### Volume per atom, density of states near the Fermi level and density of crystals of space group F222

This table gives calculated values of volume per atom, density of states near the Fermi level and density for 13 crystals of space group F222. The calculations were done with PBE in the unnamed plane-wave code. The mean atomic mass in the table is not a result of the calculations. It follows directly from the chemical formula.

| crystal | mean atomic mass (u) | volume per atom (Å³) | DOS within 0.2 eV of the Fermi level (states/eV per atom) | density (g/cm³) |
|---|---|---|---|---|
| Ta2Si3Ge | 86.46 | 16.569 | 0.597 | 8.67 |
| TiTaSi2Ge2 | 71.71 | 15.336 | 0.301 | 7.76 |
| HfTiSi2Ge2 | 71.30 | 16.169 | 0.357 | 7.32 |
| Si3GePb2 | 95.21 | 22.476 | 0.506 | 7.03 |
| GeSn | 95.67 | 23.925 | 0.477 | 6.64 |
| Pd2Si3Ge | 61.62 | 15.697 | 0.405 | 6.52 |
| TiNbSi2Ge2 | 57.03 | 15.373 | 0.295 | 6.16 |
| HfTiSi4 | 56.45 | 15.260 | 0.346 | 6.14 |
| TiVSi2Ge2 | 50.04 | 14.436 | 0.366 | 5.76 |
| ZrTiSi2Ge2 | 56.75 | 16.387 | 0.367 | 5.75 |
| Si3GeSn2 | 65.72 | 20.408 | 0.425 | 5.35 |
| TiNbSi4 | 42.19 | 14.466 | 0.263 | 4.84 |
| ZrTiSi4 | 41.91 | 15.501 | 0.357 | 4.49 |

There is a tendency here: the larger the volume per atom, the higher the density of states near the Fermi level. It does not hold for every pair. Compared with TiVSi2Ge2, TiNbSi2Ge2 has the larger volume per atom (15.373 Å³ against 14.436 Å³), yet its density of states near the Fermi level of 0.295 states/eV per atom is lower than the 0.366 states/eV per atom of TiVSi2Ge2. The volume per atom of Ta2Si3Ge is 16.569 Å³, very close to the 16.387 Å³ of ZrTiSi2Ge2. Their density of states near the Fermi level, on the other hand, is quite different, at 0.597 states/eV per atom and 0.367 states/eV per atom. Splitting the table in two is useful here: the 8 crystals that contain titanium average 15.366 Å³ in volume per atom, and the others average 19.815 Å³.